For 8 crystals of three elements, the density and volume per atom listed here were calculated with rigid-ion Morse, using LAMMPS. The mean atomic mass in the table is not a result of the calculations but follows from the formula.

| crystal | structure | mean atomic mass (u) | density (g/cm³) | volume per atom (Å³) |
|---|---|---|---|---|
| GeSnO4 | Imm2 | 42.6 | 6.63 | 10.7 |
| TiSnO4 | P-3m1 | 38.4 | 2.45 | 26.0 |
| SrTiO3 | R-3 | 36.7 | 4.45 | 13.7 |
| ZrGe3O8 | Cm | 36.4 | 5.32 | 11.4 |
| SnSiO4 | Pmmm | 35.1 | 5.74 | 10.2 |
| TiGeO4 | P2_1/c | 30.7 | 5.15 | 9.9 |
| Al2SiO5 | Pnnm | 20.3 | 3.19 | 10.5 |
| Li6MgO4 | P6_3mc | 11.8 | 2.15 | 9.1 |

Broadly, the mean atomic mass and the volume per atom move in the same direction: the higher the one, the larger the other, with some exceptions. Against this tendency, GeSnO4 has a higher mean atomic mass than SrTiO3 (42.6 u against 36.7 u) but a smaller volume per atom (10.7 Å³ against 13.7 Å³). On average, the volume per atom is 16.5 Å³ for the 3 crystals that contain titanium, against 10.4 Å³ for the rest.